I ran PBEsol calculations in the unnamed plane-wave code for 20 crystals of space group Pmmm, and the table gives the resulting lattice parameter b and Fermi velocity. The mean atomic mass did not need a calculation and simply followed from the chemical formula.

| crystal | b (Å) | mean atomic mass (u) | mean Fermi velocity (×10⁵ m/s) |
|---|---|---|---|
| PtRu3 | 3.81 | 124.57 | 4.8 |
| NiAgW2 | 4.08 | 133.56 | 3.7 |
| TiPdSi2 | 3.90 | 52.61 | 4.5 |
| FeCoNiPt | 3.61 | 92.14 | 3.7 |
| MnAlNiAu | 3.77 | 84.40 | 2.2 |
| HfTaSi2 | 3.78 | 103.90 | 5.9 |
| MnFeCo2 | 3.44 | 57.16 | 2.5 |
| MnInNiRh | 4.04 | 82.84 | 4.4 |
| NiPdW2 | 3.93 | 133.20 | 3.4 |
| TiTaGe2 | 3.37 | 93.52 | 3.9 |
| RhIrWMo | 3.87 | 143.73 | 7.1 |
| TiTaSi2 | 3.75 | 71.25 | 5.0 |
| ScCoH2 | 3.23 | 26.48 | 3.0 |
| AlCu3 | 3.41 | 54.41 | 10.1 |
| CoCuPt2 | 3.58 | 128.16 | 3.4 |
| PtIrWMo | 3.85 | 166.77 | 4.9 |
| In2CuAg | 3.72 | 100.26 | 10.4 |
| Ag3Pt | 4.04 | 129.67 | 7.8 |
| TiNbCu2 | 3.85 | 66.97 | 3.9 |
| TiTaAl2 | 4.06 | 70.70 | 4.2 |

The lowest Fermi velocity belonged to MnAlNiAu (2.2 ×10⁵ m/s) and the highest Fermi velocity to In2CuAg (10.4 ×10⁵ m/s). Plotting the Fermi velocity against the mean atomic mass for these crystals gave no clear pattern. Averaged over the 3 crystals that contain silver, the Fermi velocity was 7.3 ×10⁵ m/s. For the others the mean was 4.5 ×10⁵ m/s.